Here is what I got for 7 crystals that contain oxygen. The table lists their band gap, density, net spin moment per atom and formation energy, all calculated with PBE in VASP 6.6.1.

```
crystal             band gap (eV)  density (g/cm³)  net moment per atom (μB)  formation energy (eV/atom)
MnCo6O8 (Fm-3m)               0.0            5.923                     1.306                      -0.811
BaSrMn2O6 (Fm-3m)             0.0            6.054                     0.600                      -2.201
Sc2TiFeO6 (Amm2)              0.6            2.868                     0.400                      -2.795
VO2 (C2/m)                    0.0            4.005                     0.333                      -2.393
HfRuPb2O6 (C2/m)              0.0            9.826                     0.200                      -1.775
ZnFeO2 (Pmmm)                 0.0            6.253                     0.000                      -1.036
Sr2MnHgO4 (P4/mmm)            0.6            5.811                     0.000                      -2.057
```

Of all the entries, MnCo6O8 comes out with the highest formation energy (-0.811 eV/atom), while the lowest formation energy belongs to Sc2TiFeO6 (-2.795 eV/atom). Crystals with a higher density mostly have a higher formation energy as well, though not in every case. It doesn't hold for every pair. For HfRuPb2O6 I get a density of 9.826 g/cm³ and a formation energy of -1.775 eV/atom, for MnCo6O8 a density of 5.923 g/cm³ and a formation energy of -0.811 eV/atom, so HfRuPb2O6 has the higher density but its formation energy is lower. MnCo6O8 and Sr2MnHgO4 are a good example that a similar density doesn't mean a similar formation energy. The density values are 5.923 g/cm³ and 5.811 g/cm³, the formation energy values -0.811 eV/atom and -2.057 eV/atom.

Keep in mind that PBE tends to give band gaps smaller than measured.